VASP was used with RPBE+D4 to calculate lattice parameter a and density. The calculations cover 11 crystals with the rock-salt structure. The table below gives the results. The column for mean atomic mass does not come from the calculations. It is derived from the formula of each crystal.

| crystal | a (Å) | density (g/cm³) | mean atomic mass (u) |
|---|---|---|---|
| CdS | 5.3846 | 6.1 | 72.23 |
| SnSe | 5.9468 | 6.2 | 98.84 |
| CdSe | 5.6462 | 7.1 | 95.69 |
| BaS | 6.4408 | 4.2 | 84.70 |
| KBr | 6.7596 | 2.6 | 59.50 |
| CdO | 4.7509 | 8.0 | 64.20 |
| MgS | 5.1388 | 2.8 | 28.18 |
| HfB | 4.7964 | 11.4 | 94.65 |
| WC | 4.3432 | 15.9 | 97.93 |
| NaCl | 5.7245 | 2.1 | 29.22 |
| MnS | 4.9514 | 4.8 | 43.50 |

As a rule, the density is lower in crystals whose lattice parameter a is larger. The tendency does not hold for every pair. For SnSe, the lattice parameter a is larger than for MgS (5.9468 Å and 5.1388 Å), but the density is higher (6.2 g/cm³ and 2.8 g/cm³). The lattice parameter a is largest for KBr (6.7596 Å) and smallest for WC (4.3432 Å).